### A table of maximum atomic spin moment, Fermi velocity and density of states near the Fermi level for crystals that contain oxygen

Here we present maximum atomic spin moment, Fermi velocity and density of states near the Fermi level for 6 crystals that contain oxygen, all calculated with PBE+U in GPAW. All structures had been relaxed with PBEsol before these calculations.

```
crystal  structure  max. spin moment of an atom (μB)  mean Fermi velocity (×10⁵ m/s)  DOS within 0.2 eV of the Fermi level (states/eV per atom)
ZnCoTeO       P3m1                              2.46                             3.5                                                        0.5
ZnCoSeO       P3m1                              2.58                             2.0                                                        0.2
CoO      rock salt                              2.66                             0.9                                                        1.8
FeO      NiAs type                              3.69                             1.7                                                        0.4
FeO      rock salt                              3.72                             3.7                                                        0.5
MnFeSO         R3m                              4.38                             2.5                                                        0.4
```

At the two ends of the Fermi velocity range sit FeO (rock salt), with 3.7 ×10⁵ m/s, and CoO, with 0.9 ×10⁵ m/s. The maximum atomic spin moment does not follow the Fermi velocity in any obvious way here.